For 10 crystals that contain zirconium we calculated the density, band gap and volume per atom with vdW-DF3-opt1, using Quantum ESPRESSO, and the results are collected in the table below.

\begin{tabular}{lrrrr}
\hline
crystal & structure & density (g/cm³) & band gap (eV) & volume per atom (Å³) \\
\hline
SrZrO3 & I4/mcm & 5.5 & 3.7 & 13.8 \\
ZrO2 & P2\_1/c & 5.8 & 3.6 & 11.7 \\
BaSrZr2O6 & I-42m & 5.9 & 3.6 & 14.3 \\
BaZrO3 & I4/mcm & 6.2 & 3.2 & 14.7 \\
ZrCuN2 & P3m1 & 6.4 & 0.0 & 11.8 \\
ZrAlNi2 & P6\_3/mmc & 6.8 & 0.0 & 14.3 \\
ZrCdN2 & P3m1 & 7.0 & 1.3 & 13.8 \\
ZrCuGe2 & P4/nmm & 7.7 & 0.0 & 16.2 \\
ZrNi2Sn & P6\_3/mmc & 8.7 & 0.0 & 15.5 \\
ZrPtGe2 & P4/nmm & 10.5 & 0.0 & 17.1 \\
\hline
\end{tabular}

There is a general tendency for the density to be lower where the band gap is larger. ZrCdN2 and ZrCuN2 go against this tendency: with a band gap of 1.3 eV, ZrCdN2 exceeds ZrCuN2 (0.0 eV) in this respect, yet its density, 7.0 g/cm³, is higher than that of ZrCuN2, 6.4 g/cm³.